### Calculated densities of states near the Fermi level of crystals that contain tellurium

The densities of states near the Fermi level given here for 10 crystals that contain tellurium were obtained by calculation, with r2SCAN as the method and the unnamed code as the code. Structural relaxation was carried out earlier with PBEsol, and the relaxed structures served as input for these calculations. The mean atomic mass listed here is derived from the formula, not computed by the workflow.

```json
[
  {"crystal": "InPb4Te5", "structure": "I4/mmm", "DOS within 0.2 eV of the Fermi level (states/eV per atom)": 0.14, "mean atomic mass (u)": 158.2},
  {"crystal": "NbSbTe4", "structure": "Cmmm", "DOS within 0.2 eV of the Fermi level (states/eV per atom)": 0.38, "mean atomic mass (u)": 120.8},
  {"crystal": "In4Te3", "structure": "R-3m", "DOS within 0.2 eV of the Fermi level (states/eV per atom)": 0.45, "mean atomic mass (u)": 120.3},
  {"crystal": "GaIn3Te4", "structure": "P-1", "DOS within 0.2 eV of the Fermi level (states/eV per atom)": 0.41, "mean atomic mass (u)": 115.6},
  {"crystal": "GaGeSbTe4", "structure": "I-4m2", "DOS within 0.2 eV of the Fermi level (states/eV per atom)": 0.42, "mean atomic mass (u)": 110.6},
  {"crystal": "YTe", "structure": "WC type", "DOS within 0.2 eV of the Fermi level (states/eV per atom)": 1.29, "mean atomic mass (u)": 108.3},
  {"crystal": "CoTe2", "structure": "Pnnm", "DOS within 0.2 eV of the Fermi level (states/eV per atom)": 0.89, "mean atomic mass (u)": 104.7},
  {"crystal": "SnPbTeO2", "structure": "I4mm", "DOS within 0.2 eV of the Fermi level (states/eV per atom)": 0.27, "mean atomic mass (u)": 97.1},
  {"crystal": "ScZn2Te3H", "structure": "P-6m2", "DOS within 0.2 eV of the Fermi level (states/eV per atom)": 0.11, "mean atomic mass (u)": 79.9},
  {"crystal": "BaTiTeO2", "structure": "I4mm", "DOS within 0.2 eV of the Fermi level (states/eV per atom)": 0.28, "mean atomic mass (u)": 69.0}
]
```

The highest density of states near the Fermi level in this set belongs to YTe (1.29 states/eV per atom), and the lowest density of states near the Fermi level belongs to ScZn2Te3H (0.11 states/eV per atom). The density of states near the Fermi level gives little indication of the mean atomic mass here, since the two do not follow each other in any clear way.